# Formation energy, longitudinal speed of sound and Debye temperature of crystals that contain silver

Listed below are 10 crystals that contain silver, each with its formation energy, longitudinal speed of sound and Debye temperature, all calculated with PET-MAD-S 1.6 as implemented in UPET.

```
crystal,structure,formation energy (eV/atom),longitudinal speed of sound (km/s),elastic Debye temperature (K)
Cs4LiAgBi2,C2/m,-0.497,1.99,100.6
Ag3TeC3S2N3,Cm,0.242,3.00,134.9
Sr2AgPt,R3m,-0.498,3.08,158.2
Na4Ag4Te2SeS,I4mm,-0.690,3.26,198.3
In2Ag9Au,Cmmm,-0.034,3.27,194.7
LiAgPdH2,Cmcm,-0.190,3.66,266.2
Mg4Ag3Au,Im-3m,-0.332,3.98,265.1
Cu4AgSn,F-43m,0.038,4.23,287.9
BeAg2SnS4,I-4,-0.578,4.34,249.9
CaScAgN2,R3m,-0.678,5.22,366.3
```

The table shows a broad tendency for the longitudinal speed of sound to follow the Debye temperature: where the Debye temperature is higher, the longitudinal speed of sound is usually higher too. LiAgPdH2 departs from this tendency. Its Debye temperature is higher than that of BeAg2SnS4 (266.2 K against 249.9 K), yet its longitudinal speed of sound is lower (3.66 km/s against 4.34 km/s).